Calculated mean nearest-neighbour distance, elastic constant C33 and elastic constant C11 for crystals of space group P3m1 that contain tellurium

Table of mean nearest-neighbour distance, elastic constant C33 and elastic constant C11 for 6 crystals of space group P3m1 that contain tellurium. The calculations were done in GPAW with LDA.

\begin{tabular}{lrrr}
\hline
crystal & mean nearest-neighbour distance (Å) & C33 (GPa) & C11 (GPa) \\
\hline
MgHg2Te3 & 2.77 & 67.2 & 68 \\
MgCdTe2 & 2.76 & 66.8 & 60 \\
Mg3Te2Se & 2.65 & 68.6 & 63 \\
Cd2TeSe & 2.64 & 85.3 & 73 \\
Zn2CdTe3 & 2.61 & 96.3 & 85 \\
Mg3TeS2 & 2.47 & 86.3 & 79 \\
\hline
\end{tabular}

The mean nearest-neighbour distance runs from 2.47 Å for Mg3TeS2 up to 2.77 Å for MgHg2Te3. Elastic constant C33 and mean nearest-neighbour distance tend to move in opposite directions here: where the elastic constant C33 is higher, the mean nearest-neighbour distance is mostly smaller. Not every pair follows it. For MgHg2Te3 the elastic constant C33 is 67.2 GPa and for MgCdTe2 it is 66.8 GPa, but the mean nearest-neighbour distance of MgHg2Te3 (2.77 Å) is larger than that of MgCdTe2 (2.76 Å).